Below are the gap between filled and empty levels and defect formation energy of 12 point defects in crystals that contain indium. All values come from calculations with PBEsol in VASP.

| crystal | crystal structure | defect | gap between filled and empty levels (eV) | defect formation energy (eV) |
|---|---|---|---|---|
| YSc3InN5 | Cm | Li interstitial, cell of 31 atoms | 0.00 | 2.012 |
| GaInO3 | R-3 | In interstitial, cell of 41 atoms | 0.00 | 5.762 |
| GaIn4SbAs4 | R3m | As-on-In antisite (site 2 of 4), cell of 30 atoms | 0.00 | 1.643 |
| GaInSb2 | R3m | Ga vacancy, cell of 27 atoms | 0.00 | 2.003 |
| ScInN2 | P4/nmm | Sc vacancy, cell of 31 atoms | 0.00 | 9.076 |
| ScZnInO4 | R3m | Zn interstitial, cell of 29 atoms | 0.03 | 3.271 |
| Sc2AlInO6 | R3 | Sc vacancy (site 1 of 2), cell of 39 atoms | 0.04 | 13.188 |
| InAlSb2 | P-4m2 | Sb-on-Al antisite, cell of 32 atoms | 0.05 | 1.600 |
| Al2Ga3InN6 | P3m1 | In-on-Ga antisite (site 2 of 3), cell of 36 atoms | 1.18 | 1.463 |
| AlInO3 | C2/m | In-on-Al antisite, cell of 30 atoms | 2.26 | 4.236 |
| ScGa2InO6 | P-3m1 | Sc-on-Ga antisite, cell of 30 atoms | 2.45 | -3.731 |
| Al3InO6 | Cm | In-on-Al antisite (site 2 of 3), cell of 30 atoms | 2.81 | 3.825 |

Comparing the defect formation energy with the gap between filled and empty levels, no clear pattern appears in these data. A mean gap between filled and empty levels of 1.26 eV is found for the 6 crystals that contain oxygen, against 0.20 eV for the remaining ones. Each defect is neutral, and its energy is counted for atoms exchanged with the pure elements.